Computed values of distance to the site's neighbours, change in volume per atom and density of states near the Fermi level, point defects in crystals that contain platinum

For 19 point defects in crystals that contain platinum, we calculated the distance to the site's neighbours, change in volume per atom and density of states near the Fermi level with PBE, using GPAW 26.7.0. The results are collected in the following table.

\begin{tabular}{lrrrrr}
\hline
crystal & crystal structure & defect & mean distance to neighbours (Å) & change in volume (\%) & DOS within 0.4 eV of the Fermi level (states/eV per atom) \\
\hline
SrPtSi & P2\_13 & 25\% Ca & 3.65 & -1.75 & 0.274 \\
BaPt5 & P6/mmm & 25\% La, −1.5\% biaxial strain in the (0001) plane & 3.39 & -0.12 & 0.711 \\
Zr4Pt3RuSi4 & Pm & Bi-doped, cell of 24 atoms & 2.86 & 3.66 & 0.481 \\
PtSi & Pnma & 25\% Sb & 2.86 & 10.30 & 0.324 \\
Al2CoPt & P4/mmm & 25\% Pd & 2.80 & -0.23 & 0.402 \\
Pt4Si3Ge & Pm & 16.7\% As & 2.75 & 2.26 & 0.315 \\
Cu3Pt & Cu3Au type & 25\% Pb & 2.75 & 4.44 & 0.272 \\
TiPtSi2 & Pmn2\_1 & 25\% Ta & 2.75 & 0.90 & 0.441 \\
PtRh & R-3m & 25\% Ni & 2.73 & -3.39 & 1.570 \\
Ni2Pt & P-3m1 & 25\% Ag, −3\% biaxial strain in the (0001) plane & 2.71 & 5.43 & 1.174 \\
PtIrSiGe & Pm & 25\% Zn, −1.5\% biaxial strain in the (001) plane & 2.69 & -0.31 & 0.284 \\
Al6NiPt3 & P3m1 & 16.7\% Hg & 2.67 & 5.15 & 0.298 \\
PdPt3Si3Ge & Pm & 16.7\% Al & 2.65 & 0.23 & 0.252 \\
Ga2Pt & I4/mmm & 6.25\% Zn, −0.8\% biaxial strain in the (001) plane & 2.63 & -0.22 & 0.391 \\
PtAs & NiAs type & 25\% Ge & 2.63 & -0.95 & 0.464 \\
NiPtSi2 & Pmc2\_1 & 25\% Cu & 2.61 & 1.38 & 0.319 \\
PtGe2 & Pnnm & 25\% Ga, +1\% biaxial strain in the (100) plane & 2.59 & 0.92 & 0.450 \\
Co2PdPtSi2 & P-4m2 & 25\% Cu & 2.40 & 1.55 & 0.364 \\
Pt2B & P6\_3/mmc & 25\% Ir & 2.17 & -2.36 & 0.499 \\
\hline
\end{tabular}

The density of states near the Fermi level does not follow the change in volume per atom in any clear way in this set. The highest density of states near the Fermi level in the table belongs to PtRh with 25% Ni, with 1.570 states/eV per atom, and the lowest to PdPt3Si3Ge with 16.7% Al, with 0.252 states/eV per atom.